We calculated the linear thermal expansion coefficient at 300 K and elastic constant C33 of 9 crystals of space group P4/mmm. The method was PBEsol. The program was VASP 6.6.1. The results are collected in the table below.

```
crystal  linear thermal expansion at 300 K (×10⁻⁶/K)  C33 (GPa)
TiTa3C4                                            5     697.53
AlNi                                              12     232.26
ScInN2                                            10     310.55
Ta3Nb                                              7     285.46
ZrHfN2                                             6     620.96
BaSrF4                                            18     112.99
HfTiN2                                             6     642.87
ZrTiN2                                             7     609.20
HfTaCN                                             6     665.79
```

Let us start with the linear thermal expansion coefficient at 300 K. BaSrF4 has the largest linear thermal expansion coefficient at 300 K in the table, at 18 ×10⁻⁶/K. TiTa3C4 has the smallest, at 5 ×10⁻⁶/K. Now compare the linear thermal expansion coefficient at 300 K with the elastic constant C33. Crystals with a larger linear thermal expansion coefficient at 300 K mostly have a lower elastic constant C33. This is a tendency, not a strict rule.

Take ScInN2 and Ta3Nb as a counterexample. Their linear thermal expansion coefficient at 300 K values are 10 ×10⁻⁶/K and 7 ×10⁻⁶/K. Their elastic constant C33 values are 310.55 GPa and 285.46 GPa. So ScInN2 has the larger linear thermal expansion coefficient at 300 K, but its elastic constant C33 is higher. Now split the table into two groups. 3 crystals contain tantalum. Their mean linear thermal expansion coefficient at 300 K is 6 ×10⁻⁶/K. The remaining crystals have a mean linear thermal expansion coefficient at 300 K of 10 ×10⁻⁶/K.